Net spin moment per atom, formation energy and mean nearest-neighbour distance: results for crystals of four elements

Calculations with PBEsol in VASP gave net spin moment per atom, formation energy and mean nearest-neighbour distance for 17 crystals of four elements, as tabulated below.

| crystal | structure | net moment per atom (μB) | formation energy (eV/atom) | mean nearest-neighbour distance (Å) |
|---|---|---|---|---|
| SrEuAu2As2 | P-3m1 | 1.16 | -0.94 | 2.796 |
| MnCoNi5Ir | Pmmm | 1.02 | 0.00 | 2.483 |
| Mn2FeCo3P3 | Amm2 | 0.88 | -0.68 | 2.221 |
| BaLaFe2O6 | Fm-3m | 0.64 | -2.27 | 2.087 |
| CoCuAgPd | P3m1 | 0.50 | 0.28 | 2.499 |
| K2MnAgF6 | Fm-3m | 0.40 | -2.32 | 2.189 |
| Ca3LiRuO6 | R-3c | 0.27 | -2.37 | 2.068 |
| RbKCrF6 | F-43m | 0.22 | -2.74 | 2.079 |
| Nb3Al4Co3Cu2 | C222 | 0.20 | -0.02 | 2.551 |
| Hf2NbVO8 | C222 | 0.17 | -3.08 | 1.994 |
| La2Zn2CoNi7 | P-6m2 | 0.13 | -0.28 | 2.497 |
| VTlAgF6 | F-43m | 0.11 | -2.19 | 2.041 |
| AlFeBi2O6 | Fm-3m | 0.10 | -1.63 | 2.034 |
| Ti4MoAs4C | P3m1 | 0.08 | -0.58 | 2.467 |
| Ca4TaFeO8 | Cmmm | 0.07 | -2.75 | 1.998 |
| ZrTi2NbO8 | P-4m2 | 0.07 | -3.02 | 1.971 |
| AlFe3AuB7 | Pm | 0.01 | -0.07 | 1.927 |

Values of net spin moment per atom range from 0.01 μB for AlFe3AuB7 to 1.16 μB for SrEuAu2As2. In most pairs of crystals, the one with the larger net spin moment per atom also has the larger mean nearest-neighbour distance. The tendency does not hold for Mn2FeCo3P3 and Nb3Al4Co3Cu2. With net spin moment per atom values of 0.88 μB and 0.20 μB, the mean nearest-neighbour distance of Mn2FeCo3P3 is smaller: 2.221 Å against 2.551 Å. BaLaFe2O6 and La2Zn2CoNi7 also break the tendency. BaLaFe2O6 has the larger net spin moment per atom of the two, 0.64 μB against 0.13 μB, but its mean nearest-neighbour distance of 2.087 Å is smaller than the 2.497 Å of La2Zn2CoNi7. Of the crystals, 3 contain manganese. Their net spin moment per atom averages 0.77 μB, against 0.27 μB for the remainder.

Not every crystal here is known to be makeable, since calculations of this kind do not show that. Some exist only on paper.